# Density and band gap, crystals that contain oxygen

Calculated with PBEsol+U in SIESTA: density and band gap for 8 crystals that contain oxygen.

```json
[
  {"crystal": "ZrO2 (I4_1/amd)", "density (g/cm³)": 4.8, "band gap (eV)": 3.780},
  {"crystal": "Zr2HfTiO8 (P-4m2)", "density (g/cm³)": 6.9, "band gap (eV)": 2.696},
  {"crystal": "AlGaCu2O4 (P-3m1)", "density (g/cm³)": 5.7, "band gap (eV)": 1.489},
  {"crystal": "RbCuO (I4/mmm)", "density (g/cm³)": 4.3, "band gap (eV)": 1.567},
  {"crystal": "KCuO (I4/mmm)", "density (g/cm³)": 3.4, "band gap (eV)": 1.671},
  {"crystal": "Hf2N2O (I4/mmm)", "density (g/cm³)": 7.8, "band gap (eV)": 1.806},
  {"crystal": "Sr2YFeO6 (Fm-3m)", "density (g/cm³)": 5.4, "band gap (eV)": 0.859},
  {"crystal": "NaCuO (I4/mmm)", "density (g/cm³)": 3.8, "band gap (eV)": 1.581}
]
```

The band gap of ZrO2, 3.780 eV, is the largest in the table. That of Sr2YFeO6, 0.859 eV, is the smallest. Sorting by density gives no clear trend in band gap. Band gap is not monotonic down the group (NaCuO 1.581 eV, KCuO 1.671 eV, RbCuO 1.567 eV). Calculations like these say nothing on whether all the crystals can be made. Some of them exist only on paper.